Using the unnamed code at the PBE level, we obtain the maximum zone-centre phonon frequency without LO shift and effective hole mass of 6 crystals that contain lead, listed in the table.

| crystal | structure | max. phonon at Γ, no LO shift (cm⁻¹) | hole mass (mₑ) |
|---|---|---|---|
| Hf2SnPbO6 | Amm2 | 710.0 | 0.63 |
| SrPb2F6 | I4/mmm | 390.6 | 5.24 |
| TaPb2BiO6 | Amm2 | 796.2 | 0.69 |
| MgPb2TeSe2 | Immm | 168.3 | 0.19 |
| Pb6TeSe4S | P-6m2 | 183.2 | 0.38 |
| MgPb2Te2Se | P-3m1 | 198.5 | 0.18 |

The effective hole mass is largest for SrPb2F6, at 5.24 mₑ, and smallest for MgPb2Te2Se, at 0.18 mₑ. In most cases a higher maximum zone-centre phonon frequency without LO shift comes with a larger effective hole mass.

A case that does not fit is the comparison of Hf2SnPbO6 (maximum zone-centre phonon frequency without LO shift 710.0 cm⁻¹, effective hole mass 0.63 mₑ) with SrPb2F6 (maximum zone-centre phonon frequency without LO shift 390.6 cm⁻¹, effective hole mass 5.24 mₑ), where the higher maximum zone-centre phonon frequency without LO shift is accompanied by a smaller effective hole mass. Averaging over the 3 crystals that contain selenium, we obtain an effective hole mass of 0.25 mₑ. The remaining crystals average 2.19 mₑ.